Results for crystals that contain selenium: mean nearest-neighbour distance, density and formation energy

This table contains mean nearest-neighbour distance, density and formation energy of 9 crystals that contain selenium, computed at the r2SCAN+D3(BJ) level with VASP 6.6.1. The mean atomic mass is not a calculated result. It follows directly from the chemical formula.

| crystal | structure | mean atomic mass (u) | mean nearest-neighbour distance (Å) | density (g/cm³) | formation energy (eV/atom) |
|---|---|---|---|---|---|
| NbBSe | R-3m | 60.9 | 2.294 | 6.764 | −0.93 |
| GeSeS | Pc | 61.2 | 2.274 | 3.901 | −0.37 |
| NbMo3Se3S5 | P3m1 | 64.8 | 2.460 | 5.618 | −0.97 |
| W2SnSe2S4 | Cm | 85.8 | 2.461 | 6.928 | −0.52 |
| In4Sb4SeS3 | Cm | 93.5 | 2.633 | 4.948 | −0.45 |
| CdSe | P6_3/mmc | 95.7 | 2.647 | 5.862 | −0.63 |
| NbW3TeSe4S3 | Cm | 98.7 | 2.479 | 7.984 | −0.75 |
| GeSnBi4Se8 | Cm | 118.5 | 2.819 | 7.019 | −0.38 |
| HfTeSe | P-3m1 | 128.4 | 2.734 | 7.631 | −1.27 |

GeSnBi4Se8 shows the largest mean nearest-neighbour distance of the table and GeSeS the smallest. In general, the mean atomic mass is higher where the mean nearest-neighbour distance is larger. An exception is seen for NbBSe and GeSeS: NbBSe has the larger mean nearest-neighbour distance of the two (2.294 Å against 2.274 Å), yet its mean atomic mass is lower (60.9 u against 61.2 u). A similar mean nearest-neighbour distance, 2.460 Å for NbMo3Se3S5 and 2.479 Å for NbW3TeSe4S3, is accompanied by a clearly different mean atomic mass: 64.8 u and 98.7 u respectively.